Crystals that contain oxygen: effective hole mass and minimum direct gap

I calculated the effective hole mass and minimum direct gap of 8 crystals that contain oxygen with PBE+U, using GPAW 26.7.0, and the values are collected in the table below. The crystal structures I started from were relaxed with PBE. The column with the mean atomic mass is taken from the formula, not from the calculations.

| crystal | structure | mean atomic mass (u) | hole mass (mₑ) | minimum direct gap (eV) |
|---|---|---|---|---|
| Ta3SbO10 | Pm | 58.9 | 2.394 | 2.3 |
| TaNbAg2O6 | R3 | 58.6 | 1.821 | 2.1 |
| Cu3AgO2 | R-3m | 55.1 | 0.643 | 0.9 |
| MgCd2SnO4 | Pmm2 | 54.0 | 2.693 | 1.7 |
| TaVO5 | Pm | 44.6 | 2.100 | 1.5 |
| YNbO4 | I4_1md | 41.0 | 2.071 | 2.9 |
| Li3SbAs2O6 | C2/m | 32.4 | 1.397 | 0.7 |
| ZnBe3O4 | Amm2 | 19.6 | 1.329 | 3.6 |

ZnBe3O4 comes out on top in minimum direct gap at 3.6 eV, while Li3SbAs2O6 sits at the bottom with 0.7 eV. I looked for a trend between minimum direct gap and effective hole mass, but the values look scattered.